## Crystals that contain carbon: calculated density, formation energy and mean nearest-neighbour distance

For 8 crystals that contain carbon, the density, formation energy and mean nearest-neighbour distance were calculated with PBEsol, using GPAW. The results are given in the following table. The mean atomic mass given in the table was not a result of the calculations but followed directly from the chemical formula.

| crystal | density (g/cm³) | formation energy (eV/atom) | mean nearest-neighbour distance (Å) | mean atomic mass (u) |
|---|---|---|---|---|
| LaScB6C6 (R3m) | 4.0 | -0.03 | 1.6500 | 22.91 |
| Ti3CN2 (I4/mmm) | 5.3 | -1.60 | 2.1096 | 30.60 |
| Ge3C2S2 (P3) | 3.9 | 0.46 | 1.9881 | 43.72 |
| TiTaVC3 (P3m1) | 8.8 | -0.69 | 2.1362 | 52.63 |
| WC2 (P6_3/mmc) | 12.5 | 1.12 | 1.8192 | 69.29 |
| GeSn3C2 (P6_3mc) | 6.4 | 0.73 | 2.2576 | 75.46 |
| HfWMoC3 (P3m1) | 12.7 | -0.28 | 2.1903 | 82.39 |
| HfTa4NbC6 (P3m1) | 13.2 | -0.73 | 2.2271 | 88.94 |

The density and the mean atomic mass tended to rise together: where the density was higher, the mean atomic mass was usually higher as well. This did not hold for LaScB6C6 and Ge3C2S2. The density of LaScB6C6, 4.0 g/cm³, exceeded that of Ge3C2S2, 3.9 g/cm³, but the mean atomic mass of LaScB6C6 was lower, at 22.91 u against 43.72 u. The density difference between Ge3C2S2 and LaScB6C6 arose from the space per atom: the atoms of Ge3C2S2 occupied 18.797 Å³ and those of LaScB6C6 9.449 Å³, which more than offset the greater mean atomic mass of Ge3C2S2. The highest density in the table was found for HfTa4NbC6 (13.2 g/cm³), the lowest for Ge3C2S2 (3.9 g/cm³).